We calculated the minimum direct gaps of 16 crystals that contain rubidium with mBJ in VASP, and the table summarizes the results. We took the structures as relaxed with PBEsol and did not relax them again. Unlike the other columns, the mean atomic mass follows from the chemical formula and needs no calculation.

```
crystal     structure  mean atomic mass (u)  minimum direct gap (eV)
Rb2SiF6         Fm-3m                    35                     11.7
RbLiF2           C2/c                    33                     10.0
CsRbF2         P4/mmm                    64                      8.2
RbNaSeO4        P-3m1                    36                      6.5
RbLaO2           R-3m                    64                      5.0
Rb2LiRhF6       P-3m1                    39                      4.2
Rb2S         P6_3/mmc                    68                      4.0
RbScS2           R-3m                    49                      3.3
RbAuO2           Cmcm                    79                      3.0
CsRbAu2O4        Amm2                    85                      2.9
RbLaSn2O6       I-42m                    56                      2.8
Rb2PtCl4       P4/mmm                    73                      2.7
Rb2PtS2          Immm                    86                      2.4
RbTlAu2O4        Amm2                    93                      2.4
Rb2PtTe2         Immm                   124                      1.9
Rb2HgSnTe4      I-42m                   125                      1.2
```

Crystals with a larger minimum direct gap mostly have a lower mean atomic mass, though this is a tendency and not a strict rule. CsRbF2 and Rb2LiRhF6 go against this trend. CsRbF2 has the larger minimum direct gap of the two (8.2 eV against 4.2 eV), yet its mean atomic mass (64 u) is higher than that of Rb2LiRhF6 (39 u).